# Mean nearest-neighbour distance and surface energy for films with (100) faces

The data set covers 8 films with (100) faces. Their mean nearest-neighbour distance and surface energy are computed values, from SevenNet-l3i5 calculations run in SevenNet.

| crystal | crystal structure | film | mean nearest-neighbour distance (Å) | surface energy (J/m²) |
|---|---|---|---|---|
| TaVN2(100) | Imm2 | 5.7 Å | 2.01 | 2.536 |
| TiNbCu2(100) | P2/m | 9.6 Å | 2.61 | 1.891 |
| MnGaGe(100) | P4/nmm | 3.9 Å | 2.56 | 0.868 |
| NaMnP(100) | P4/nmm | 9.4 Å | 2.48 | 0.798 |
| SrNi2Ge2(100) | I4/mmm | 6.2 Å | 2.50 | 0.752 |
| La2CdCu2(100) | Cmmm | 6.5 Å | 2.80 | 0.632 |
| Cu2AuSn3(100) | C2/m | 10.9 Å | 2.66 | 0.460 |
| CdHg4Te5(100) | I-4m2 | 9.4 Å | 2.81 | 0.094 |

CdHg4Te5(100) has the largest mean nearest-neighbour distance of all entries, at 2.81 Å. At the other end is TaVN2(100), with 2.01 Å. As a rule, though not without exception, a higher surface energy is accompanied by a smaller mean nearest-neighbour distance in this set. The trend does not hold for TiNbCu2(100) and NaMnP(100). Although TiNbCu2(100) has the higher surface energy of the two (1.891 J/m² versus 0.798 J/m²), its mean nearest-neighbour distance of 2.61 Å is larger than that of NaMnP(100) (2.48 Å).